# Calculated ionisation energy and mean nearest-neighbour distance for films that contain nitrogen

The table below lists the ionisation energy and mean nearest-neighbour distance of 13 films that contain nitrogen, calculated with PBEsol in VASP.

| crystal | crystal structure | film | ionisation energy (eV) | mean nearest-neighbour distance (Å) |
|---|---|---|---|---|
| In5P3N2(110) | – | 10 Å, N at the surface | 4.79 | 2.3260 |
| Y2Sc3N5(110) | I4/mmm | 7.0 Å | 3.24 | 2.2224 |
| In2PN(100) | – | 8 Å, P at the surface | 5.29 | 2.2136 |
| YScInN3(001) | – | 10 Å, Y at the surface | 2.90 | 2.2068 |
| Au4IN(100) | I-4m2 | 3.6 Å | 4.52 | 2.1098 |
| ScAlN2(110) | P4/mmm | 12.9 Å | 3.66 | 2.0868 |
| HgSnN2(11-20) | R3m | 7.1 Å | 5.26 | 2.0499 |
| Sn3N4(0001) | P6_3/m | 5.2 Å | 5.67 | 2.0104 |
| Ga2AsN(11-20) | P3m1 | 3.6 Å | 5.34 | 1.9793 |
| ScAl3In2N6(10-10) | P31m | 14.8 Å | 5.42 | 1.9260 |
| AlGa2N3(11-20) | P3m1 | 9.5 Å | 5.76 | 1.8757 |
| KCSN(010) | Pbcm | 6.6 Å | 6.17 | 1.6854 |
| Al2B3SbN6(11-20) | – | 9 Å, Sb at the surface | 4.95 | 1.6142 |

At 2.3260 Å, the mean nearest-neighbour distance of In5P3N2(110) is the largest listed, whereas that of Al2B3SbN6(11-20), at 1.6142 Å, is the smallest. On the whole, the ionisation energy runs against the mean nearest-neighbour distance. Where the mean nearest-neighbour distance is larger, the ionisation energy is usually lower. Not every pair follows it, however. For Sn3N4(0001) the mean nearest-neighbour distance is 2.0104 Å and for Al2B3SbN6(11-20) it is 1.6142 Å, so Sn3N4(0001) has the larger mean nearest-neighbour distance, but its ionisation energy of 5.67 eV is higher than the 4.95 eV found for Al2B3SbN6(11-20).